# Calculated minimum direct gaps of crystals of four elements

The table lists minimum direct gaps for 14 crystals of four elements, calculated with r2SCANh in the unnamed plane-wave code. Geometries come from an earlier relaxation with r2SCAN. The mean atomic mass is not a calculated result but follows from the formula.

| crystal | structure | mean atomic mass (u) | minimum direct gap (eV) |
|---|---|---|---|
| Zr2SiGeO8 | I-4m2 | 34.3 | 6.4 |
| Y2HfGeO7 | Cm | 49.2 | 3.8 |
| Ca2TiSiO6 | Fm-3m | 25.2 | 3.8 |
| Ba2HfTiO6 | P4/mmm | 59.7 | 3.7 |
| Mg2Zn2SeS3 | P3m1 | 44.3 | 3.1 |
| MgCdSeS | Pmm2 | 61.9 | 2.7 |
| Al5GaAs3P3 | P3m1 | 43.5 | 2.5 |
| LiTaCu2Te4 | P-42m | 103.2 | 2.1 |
| CdPbSeS | Pmm2 | 107.7 | 2.1 |
| ZnCdSeS | Pmm2 | 72.2 | 2.0 |
| Ti2Pt2SiGe | R3m | 97.8 | 2.0 |
| Bi4AsIO4 | C2/m | 110.2 | 1.1 |
| SnPb3Te2Se2 | Pm | 144.2 | 1.0 |
| PtPb3Te2Se2 | Pm | 153.7 | 0.9 |

Sorting by mean atomic mass roughly reverses the order by minimum direct gap, with smaller minimum direct gaps mostly among crystals of higher mean atomic mass. An exception: Ba2HfTiO6 has a higher mean atomic mass than Al5GaAs3P3 (59.7 u against 43.5 u), yet its minimum direct gap is larger (3.7 eV against 2.5 eV).

Compared with ZnCdSeS, LiTaCu2Te4 too combines a higher mean atomic mass (103.2 u against 72.2 u) with a larger minimum direct gap (2.1 eV against 2.0 eV). Crystals that contain germanium (3 in the table) average 4.1 eV in minimum direct gap, while the others average 2.3 eV. The largest minimum direct gap belongs to Zr2SiGeO8, at 6.4 eV, and the smallest minimum direct gap to PtPb3Te2Se2, at 0.9 eV.